The table below lists the band gap and ionisation energy of 6 films with (10-10) faces, all calculated with PBEsol+D3(BJ) in GPAW 26.7.0. The structures used here had previously been relaxed with r2SCAN.

| crystal | crystal structure | film | band gap (eV) | ionisation energy (eV) |
|---|---|---|---|---|
| MgZnSe2(10-10) | R-3m | 6.6 Å | 0.163 | 4.92 |
| HgS(10-10) | wurtzite | 14.4 Å | 0.333 | 5.57 |
| AlGaInAs3(10-10) | P6_3mc | 10.6 Å | 0.823 | 4.88 |
| ZnSe(10-10) | wurtzite | 13.8 Å | 1.566 | 5.67 |
| AlN(10-10) | P6_3/mmc | 14.3 Å | 1.904 | 4.64 |
| Cs3BrCl2(10-10) | P-3m1 | 8.6 Å | 3.434 | 5.11 |

For these crystals, the ionisation energy and the band gap appear to vary independently of one another. At one end of the range stands ZnSe(10-10), with an ionisation energy of 5.67 eV, and at the other AlN(10-10), with 4.64 eV.